The table below lists the elastic constant C11, Young's modulus and elastic constant C13 of 14 crystals of space group R-3, all calculated at the PET-OMat-S level with UPET 0.3.1. Not all of these crystals need be obtainable in practice, and calculations of this sort cannot settle the matter. Some exist only on paper.

```
crystal     C11 (GPa)  Young's modulus (GPa)  C13 (GPa)
FeAgC2O6          170                  82.35      48.44
CoNiC2O6          271                 170.54      66.21
La3Ni2             53                  19.33      36.53
LaFe2BiO6         209                 122.98      74.65
Ti3CN             334                 281.97     109.03
Hf3CN             340                 275.77     108.63
Zr3Hf3C2N2        322                 260.56     111.21
NbAl10Mo          187                 193.31      78.01
TiZnO3            305                 126.64     102.67
Hf3Ni4            212                 117.16     119.58
VInO3              38                  25.97       6.50
MgCo4S6           191                 148.57      79.97
Zr3CN             299                 241.70     109.18
FeCo3Se8          199                 171.47      69.17
```

No crystal in the table exceeds Hf3Ni4 in elastic constant C13 (119.58 GPa), and none falls below VInO3 (6.50 GPa). A higher elastic constant C11 tends to accompany a higher elastic constant C13 in this table. Compare CoNiC2O6 with MgCo4S6: the elastic constant C11 is higher for CoNiC2O6 (271 GPa, against 191 GPa), whereas the elastic constant C13 is lower (66.21 GPa, against 79.97 GPa). No monotonic trend in elastic constant C13 is seen in the series Ti3CN 109.03 GPa, Zr3CN 109.18 GPa, Hf3CN 108.63 GPa, although only one element changes, moving down its group. For the other crystals the mean elastic constant C13 is 70.94 GPa, while for the 3 that contain hafnium it is 113.14 GPa.